The band gap and ionisation energy given here for 11 films that contain arsenic are results of LAK calculations carried out with VASP. The crystal structures were relaxed with PBEsol before these calculations.

| crystal | crystal structure | film | band gap (eV) | ionisation energy (eV) |
|---|---|---|---|---|
| Ga5As4P(11-20) | R3m | 4.0 Å | 1.951 | 5.502 |
| Ga5Sb2As2P(11-20) | R3m | 6.2 Å | 0.468 | 5.080 |
| AlGaSbAs(11-20) | P3m1 | 4.2 Å | 1.898 | 5.510 |
| Al5Sb3As2(11-20) | – | 11 Å, As at the surface | 1.707 | 5.455 |
| Al6SbAs2P3(100) | C2 | 6.0 Å | 0.411 | 5.457 |
| BiAsO4(001) | I4_1/a | 11.6 Å | 3.276 | 7.616 |
| BAs(110) | zinc blende | 16.9 Å | 0.719 | 5.325 |
| Mg2AsCl(11-20) | R3m | 4.4 Å | 2.041 | 5.579 |
| AlGaInAs3(11-20) | P3m1 | 8.2 Å | 1.542 | 5.375 |
| NaAsBrF5(001) | – | 8 Å, Br at the surface | 3.741 | 7.837 |
| NaBeAs(11-20) | P6_3/mmc | 5.7 Å | 1.588 | 4.678 |

An ionisation energy of 7.837 eV is calculated for NaAsBrF5(001), the highest value in the table. The lowest, 4.678 eV, belongs to NaBeAs(11-20). Where the ionisation energy is higher, the band gap is usually larger too. Al6SbAs2P3(100) does not follow this tendency. Compared with NaBeAs(11-20), it has the higher ionisation energy (5.457 eV against 4.678 eV), but the smaller band gap (0.411 eV against 1.588 eV). The ionisation energy of Ga5As4P(11-20) (5.502 eV) is close to that of Al6SbAs2P3(100) (5.457 eV), while the band gap differs markedly: 1.951 eV against 0.411 eV.